## Survey of minimum direct gap and effective hole mass in crystals of space group R3m

Each row gives the calculated minimum direct gap and effective hole mass for one of 8 crystals of space group R3m. The calculations used LDA, run in GPAW. The geometries come from an earlier relaxation with PBE.

```
crystal    minimum direct gap (eV)  hole mass (mₑ)
ZnSiN2                         0.6           0.550
Cu3TeS3Cl                      0.8           0.862
ZrSiC2                         1.0           0.810
AlBSbAs                        1.1           0.200
CdPbTeS                        1.3           0.710
TiSiC2                         1.3           1.395
ZnPb3Se3S                      1.3           0.559
ZnBe3Se3S                      2.5           0.389
```

Knowing the effective hole mass of a crystal in this table says little about its minimum direct gap. No crystal in the table exceeds the minimum direct gap of ZnBe3Se3S, which is 2.5 eV. None falls below that of ZnSiN2, which is 0.6 eV.